**Calculated density of states near the Fermi level, distance to the site's neighbours and change in volume per atom of point defects in crystals that contain hafnium**

Calculated values of the density of states near the Fermi level, distance to the site's neighbours and change in volume per atom are presented for 7 point defects in crystals that contain hafnium. The calculations were carried out with VASP 6.6.1 at the PBEsol level.

| crystal | crystal structure | defect | DOS within 0.4 eV of the Fermi level (states/eV per atom) | mean distance to neighbours (Å) | change in volume (%) |
|---|---|---|---|---|---|
| Zr2HfTiN2 | Amm2 | B-doped, cell of 24 atoms | 0.5 | 2.290 | 1.800 |
| HfN | rock salt | 6.25% Sn | 0.3 | 2.296 | 1.654 |
| Hf6CN3 | Pm | 16.7% Zr | 0.5 | 2.275 | 0.751 |
| Hf2Ta3C5 | R-3m | 20% O | 0.3 | 2.316 | −0.259 |
| HfMoN2 | P-6m2 | Nb-doped, cell of 36 atoms | 0.3 | 2.273 | −0.498 |
| ZrHfN2 | Pmma | 12.5% W | 0.3 | 2.210 | −0.990 |
| HfTiB4 | P6/mmm | V-doped, cell of 24 atoms | 0.2 | 2.351 | −1.042 |

In broad terms, the density of states near the Fermi level tends to be higher where the change in volume per atom is larger. Comparing HfN with 6.25% Sn with Hf6CN3 with 16.7% Zr illustrates a departure from the trend. With a change in volume per atom of 1.654 % against 0.751 %, HfN with 6.25% Sn might be expected to follow the pattern, yet its density of states near the Fermi level of 0.3 states/eV per atom is lower than the 0.5 states/eV per atom found for Hf6CN3 with 16.7% Zr. Values of the change in volume per atom range from −1.042 % for V-doped HfTiB4 to 1.800 % for B-doped Zr2HfTiN2.